# Calculated elastic constant C44, elastic constant C13 and Poisson's ratio for crystals of three elements

Using the unnamed code and LDA, I worked out the elastic constant C44, elastic constant C13 and Poisson's ratio of 8 crystals of three elements. The results are gathered in the table.

\begin{tabular}{lrrr}
\hline
crystal & C44 (GPa) & C13 (GPa) & Poisson's ratio \\
\hline
ScTiN2 (P4/mmm) & 193.4 & 122.5 & 0.202 \\
ZnCdO2 (P3m1) & 17.8 & 111.5 & 0.410 \\
NaCoO2 (R-3m) & 86.4 & 90.0 & 0.249 \\
Li8TiO6 (P6\_3cm) & 64.7 & 51.4 & 0.240 \\
Si2Pb3C (I-4m2) & 35.2 & 47.6 & 0.309 \\
K2PdC2 (P-3m1) & 6.3 & 13.3 & 0.317 \\
Cs2PdC2 (P-3m1) & 4.4 & 12.4 & 0.335 \\
KNaGa3 (I4/mmm) & 6.5 & 9.7 & 0.295 \\
\hline
\end{tabular}

ZnCdO2 has the highest Poisson's ratio here (0.410), while ScTiN2 sits at the other end with 0.202. Crystals with a higher elastic constant C44 mostly turn out to have a lower Poisson's ratio. The tendency does not hold for ZnCdO2 compared with K2PdC2. Although the elastic constant C44 of ZnCdO2 is higher (17.8 GPa against 6.3 GPa), its Poisson's ratio, 0.410, is higher than the 0.317 of K2PdC2.